### Point defects in crystals that contain copper and their calculated density of states near the Fermi level and defect formation energy

Below are the density of states near the Fermi level and defect formation energy of 12 point defects in crystals that contain copper. All values were calculated at the PBEsol level with the unnamed code.

\begin{tabular}{lrrrr}
\hline
crystal & crystal structure & defect & DOS within 0.4 eV of the Fermi level (states/eV per atom) & defect formation energy (eV) \\
\hline
Hf2Cu & I4/mmm & Hf-on-Cu antisite, −0.8\% biaxial strain in the (001) plane, cell of 27 atoms & 0.78 & 2.6 \\
BaCuAs & P6\_3/mmc & Cu interstitial, cell of 25 atoms & 0.29 & 1.9 \\
La2CoCuO6 & R-3 & O interstitial, cell of 41 atoms & 0.53 & 1.7 \\
Al6Cu5Ir & Pmmm & Cu vacancy (next to 8 Al, 5 Cu and 1 Ir), cell of 23 atoms & 0.25 & 0.2 \\
Cu4Pt & Immm & Pt vacancy, cell of 34 atoms & 0.37 & 1.2 \\
ThCu2Si2 & I4/mmm & Cu-on-Si antisite, cell of 25 atoms & 0.30 & 0.8 \\
LaGa3Cu & I4mm & Ga vacancy (5-fold site), cell of 24 atoms & 0.41 & 1.9 \\
FeCu2Se2S & P3m1 & Fe-on-Cu antisite (next to 4 S), cell of 36 atoms & 0.51 & -0.3 \\
NbCuPd6 & P4/mmm & Pd-on-Cu antisite, cell of 32 atoms & 0.79 & 0.2 \\
FeCuSe2 & P-42m & Fe vacancy, cell of 31 atoms & 0.49 & 1.3 \\
AlCu3 & P2\_1/m & Cu vacancy (next to 1 Al and 11 Cu), cell of 31 atoms & 0.29 & 1.2 \\
Cu6SnO8 & Fm-3m & O vacancy, cell of 29 atoms & 0.44 & 2.3 \\
\hline
\end{tabular}

The Fe-on-Cu antisite in FeCu2Se2S shows the lowest defect formation energy (-0.3 eV), and the Hf-on-Cu antisite in Hf2Cu the highest (2.6 eV). In this set of crystals, the defect formation energy and the density of states near the Fermi level do not appear to be related in any clear way. These are neutral defects. Their energies correspond to atoms being exchanged with the pure elements.